The table lists the effective hole mass and minimum direct gap of 8 crystals that contain sulfur, calculated with r2SCAN+D3(BJ) in GPAW.

```json
[
  {"crystal": "ZrHfSe3S", "structure": "Cm", "hole mass (mₑ)": 0.301, "minimum direct gap (eV)": 0.789},
  {"crystal": "Al8Te4Se3S", "structure": "P3m1", "hole mass (mₑ)": 0.457, "minimum direct gap (eV)": 1.653},
  {"crystal": "Al6Te2Se3S", "structure": "Cm", "hole mass (mₑ)": 0.518, "minimum direct gap (eV)": 1.558},
  {"crystal": "Cd2SO4", "structure": "P2/c", "hole mass (mₑ)": 0.544, "minimum direct gap (eV)": 2.914},
  {"crystal": "W3MoS8", "structure": "R3m", "hole mass (mₑ)": 0.668, "minimum direct gap (eV)": 1.861},
  {"crystal": "W2MoSe2S4", "structure": "Cm", "hole mass (mₑ)": 0.743, "minimum direct gap (eV)": 1.508},
  {"crystal": "Mo4Se7S", "structure": "Pm", "hole mass (mₑ)": 0.901, "minimum direct gap (eV)": 1.297},
  {"crystal": "Mo4Se7S", "structure": "P3m1", "hole mass (mₑ)": 1.122, "minimum direct gap (eV)": 0.977}
]
```

The effective hole mass ranges from 0.301 mₑ for ZrHfSe3S to 1.122 mₑ for Mo4Se7S (P3m1). No clear relation between minimum direct gap and effective hole mass is apparent in this set. Mean effective hole mass: 0.859 mₑ for the 4 crystals that contain molybdenum, 0.455 mₑ for the rest.

It is not established by these calculations that all listed crystals can be synthesised, and some of them exist only as models.